## Comparing density of states near the Fermi level and lattice parameter a among crystals of space group P-62m that contain iridium

Using the unnamed code with r2SCAN, the density of states near the Fermi level and lattice parameter a were calculated for 8 crystals of space group P-62m that contain iridium, and the results are gathered in the table.

```
crystal      DOS within 0.2 eV of the Fermi level (states/eV per atom)  a (Å)
Ti3In3Ir2                                                        0.333   7.34
ThInIr                                                           0.638   7.64
Sc3Al3Ga2Ir                                                      0.324   6.66
ThAlIr                                                           0.534   7.18
ThCdIr                                                           0.713   7.57
Al2Ir                                                            0.219   7.10
Zr3Al3PdIr2                                                      0.416   7.22
ThGaIr                                                           0.568   7.23
```

Looking down the table, the crystals with a larger lattice parameter a mostly show a higher density of states near the Fermi level as well. Still, there are departures from the trend, such as Ti3In3Ir2 and ThAlIr. Here Ti3In3Ir2 has the larger lattice parameter a, at 7.34 Å against 7.18 Å, while its density of states near the Fermi level is lower, at 0.333 states/eV per atom against 0.534 states/eV per atom.